# Calculated volume per atom and minimum direct gap for crystals of three elements

For this table I ran VASP 6.6.1 with rSCAN on 9 crystals of three elements and took their volume per atom and minimum direct gap from the output. The mean atomic mass is not something I calculated. It follows directly from the formula.

```
crystal           volume per atom (Å³)  minimum direct gap (eV)  mean atomic mass (u)
SnSiO4 (P2_1)                   17.807                      3.8                  35.1
K2PtBr6 (P4/mnc)                30.707                      1.6                  83.6
SiGeO4 (P2_1)                   15.332                      5.2                  27.5
ScIn2N3 (P3m1)                  15.158                      1.0                  52.8
BaCaS2 (R-3m)                   27.964                      2.9                  60.4
Ba4PbO5 (I4/m)                  20.363                      2.9                  83.7
Li2PdO2 (Immm)                  10.229                      2.1                  30.5
Li6Br3N (Fm-3m)                 17.924                      2.8                  29.5
AlInAs2 (R3m)                   25.532                      1.0                  72.9
```

There is a loose tendency for crystals with a larger volume per atom to have a higher mean atomic mass too. An exception I noticed is Li6Br3N: its volume per atom of 17.924 Å³ is above the 15.158 Å³ of ScIn2N3, but its mean atomic mass, 29.5 u, is lower than the 52.8 u I get for ScIn2N3. The volume per atom ranges from 10.229 Å³ for Li2PdO2 up to 30.707 Å³ for K2PtBr6.